**Point defects in crystals that contain sodium and their calculated maximum atomic spin moment and maximum gap near the Fermi level**

Listed below are maximum atomic spin moment and maximum gap near the Fermi level for 9 point defects in crystals that contain sodium. None of the values is measured, since all come from PBEsol calculations in CP2K. All calculations start from structures that had been relaxed with r2SCAN.

```
crystal    crystal structure                        defect  max. spin moment of an atom (μB)  max. gap near the Fermi level (eV)
Na2MoO4               spinel    Mn-doped, cell of 28 atoms                              4.56                               1.180
Cs2NaYF6               Fm-3m                       16.7% S                              0.97                               3.747
Na2SiO3               Cmc2_1  Si vacancy, cell of 35 atoms                              0.95                               2.240
Na2SO4                  Fddd    Cd-doped, cell of 28 atoms                              0.83                               2.533
NaReO4                I4_1/a                       12.5% N                              0.74                               2.185
Na2PHO4                 P2_1    Cl-doped, cell of 32 atoms                              0.65                               1.792
Na2PdC2                P-3m1    Rh-doped, cell of 30 atoms                              0.64                               0.294
NaScSe2O6               Pnma    Hf-doped, cell of 40 atoms                              0.52                               2.827
Na2CdSiO4             C222_1    Ga-doped, cell of 32 atoms                              0.17                               2.206
```

At 3.747 eV, the maximum gap near the Fermi level of Cs2NaYF6 with 16.7% S is the largest in the set. At 0.294 eV, that of Rh-doped Na2PdC2 is the smallest. The maximum atomic spin moment and the maximum gap near the Fermi level do not appear to be related in any clear way in these data. With 0.65 μB and 0.64 μB, the maximum atomic spin moments of Cl-doped Na2PHO4 and Rh-doped Na2PdC2 are close. Their maximum gaps near the Fermi level of 1.792 eV and 0.294 eV are not.